Calculations with PBEsol in CP2K 2026.2 provided the band gaps of 11 crystals of space group Cmmm that contain silicon, which are listed in the table below. The geometries had been optimized with r2SCAN prior to the calculations reported here. The mean atomic mass follows from the chemical formula, so it does not depend on the calculations.

| crystal | mean atomic mass (u) | band gap (eV) |
|---|---|---|
| Hf2SiSnO8 | 53 | 1.78 |
| Co3NiSi8 | 38 | 0.00 |
| SiGeSn2O8 | 39 | 1.31 |
| Co3PtSi8 | 50 | 0.00 |
| Co3IrSi8 | 49 | 0.00 |
| CoNiRu2Si4 | 54 | 0.00 |
| Co3RuSi8 | 42 | 0.00 |
| SiGe2SnO8 | 35 | 1.69 |
| Hf2SiGeO8 | 49 | 1.49 |
| SiGeO4 | 27 | 2.98 |
| ZrHf2SiO8 | 50 | 2.52 |

The mean band gap is 1.96 eV among the 6 crystals that contain oxygen and 0.00 eV among the others. Knowing the mean atomic mass of a crystal in this table gives no clear indication of its band gap. Whether each of these crystals can actually be made is not established by such calculations. Some are known only on paper.